The quasiparticle mass enhancement, maximum lasting d-shell moment and maximum instantaneous d-shell moment of 17 crystals of two elements are tabulated below. I obtained them from calculations with PBEsol+DMFT, carried out in w2dynamics. I did not relax the structures in this step. They had been relaxed with PBEsol beforehand. The calculations assume a paramagnet at 600 K.

| crystal | mass enhancement | max. lasting moment of a d shell (μB) | max. instantaneous moment of a d shell (μB) |
|---|---|---|---|
| Mn3Fe (Fm-3m) | 3.4 | 1.60 | 2.5 |
| CoW (R-3m) | 1.5 | 0.35 | 1.5 |
| Co5Pd3 (Amm2) | 3.4 | 1.40 | 1.8 |
| Co5B2 (C2/c) | 1.8 | 0.51 | 1.5 |
| NbSi2 (Fddd) | 1.1 | 0.02 | 1.7 |
| TiCu (Pmma) | 1.3 | 0.30 | 1.7 |
| VO2 (rutile) | 2.0 | 0.61 | 1.6 |
| Fe3As (Pm-3n) | 3.7 | 1.61 | 2.2 |
| Ti2N (rutile) | 1.2 | 0.09 | 1.6 |
| NbO2 (P4_2/mnm) | 1.2 | 0.14 | 1.4 |
| CoPt2 (I4/mmm) | 2.5 | 1.31 | 1.8 |
| FeRu7 (Fm-3m) | 1.5 | 1.04 | 2.1 |
| NbV3 (P4/mmm) | 1.4 | 0.42 | 2.0 |
| Co3Ni2 (P-3m1) | 2.1 | 0.75 | 1.6 |
| CuS (zinc blende) | 1.0 | 0.03 | 0.6 |
| Hf8Cr (I4/mmm) | 1.2 | 0.81 | 2.1 |
| Mo3Ge (Pm-3n) | 1.1 | 0.06 | 1.7 |

I find the largest quasiparticle mass enhancement for Fe3As, 3.7, and the smallest quasiparticle mass enhancement for CuS, 1.0. Crystals with a larger maximum lasting d-shell moment tend to have a larger quasiparticle mass enhancement as well, though not in every case. One exception is Hf8Cr: its maximum lasting d-shell moment is larger than that of CoW (0.81 μB against 0.35 μB), yet its quasiparticle mass enhancement is smaller (1.2 against 1.5). Mean quasiparticle mass enhancement: 2.9 for the 3 crystals that contain iron, 1.6 for the others.